# A table of crystals that contain cobalt with their volume per atom and density

For 14 crystals that contain cobalt, the table gives the volume per atom and density. These are calculated values, obtained with PBE in VASP. The mean atomic mass is not a result of the calculations. It follows directly from the formula of each crystal.

| crystal | volume per atom (Å³) | mean atomic mass (u) | density (g/cm³) |
|---|---|---|---|
| Co3Ag3Au2Sn4 (P2/m) | 17.711 | 114.1 | 10.698 |
| Zn2CoTe3 (Imm2) | 28.217 | 95.4 | 5.615 |
| MnCo4W3P4 (Pm) | 12.036 | 80.5 | 11.107 |
| CoNiCu4Sn2 (C2/m) | 13.888 | 76.2 | 9.106 |
| MnCo2Ge (Heusler) | 11.768 | 61.4 | 8.658 |
| TiVCo2 (Pmm2) | 12.441 | 54.2 | 7.230 |
| Co2IrSi6 (Immm) | 13.697 | 53.2 | 6.447 |
| AlFe2Co3 (P-3m1) | 11.566 | 52.6 | 7.549 |
| CoSnO2 (Pmmm) | 12.751 | 52.4 | 6.825 |
| VCo2NiSi2 (Pmn2_1) | 11.685 | 47.3 | 6.718 |
| TiAl2Co (I4/mmm) | 13.920 | 40.2 | 4.794 |
| CoNi3Si8 (R-3m) | 13.192 | 38.3 | 4.822 |
| Mn3Co3C8 (R-3m) | 9.141 | 31.3 | 5.680 |
| NaZr2CoH11 (C2/m) | 9.016 | 18.4 | 3.382 |

There is a tendency for the mean atomic mass and the density to rise together: crystals with a higher mean atomic mass usually have a higher density. One exception: Zn2CoTe3 has a higher mean atomic mass than AlFe2Co3 (95.4 u against 52.6 u), while its density is lower (5.615 g/cm³ against 7.549 g/cm³). Density is mean atomic mass over volume per atom. In Zn2CoTe3 the atoms are heavier than in AlFe2Co3, but they are also spread out more, 28.217 Å³ versus 11.566 Å³ per atom, and that is what makes Zn2CoTe3 the less dense crystal. The volumes here come from PBE, which usually makes them slightly larger than measured. The densities are then slightly too low.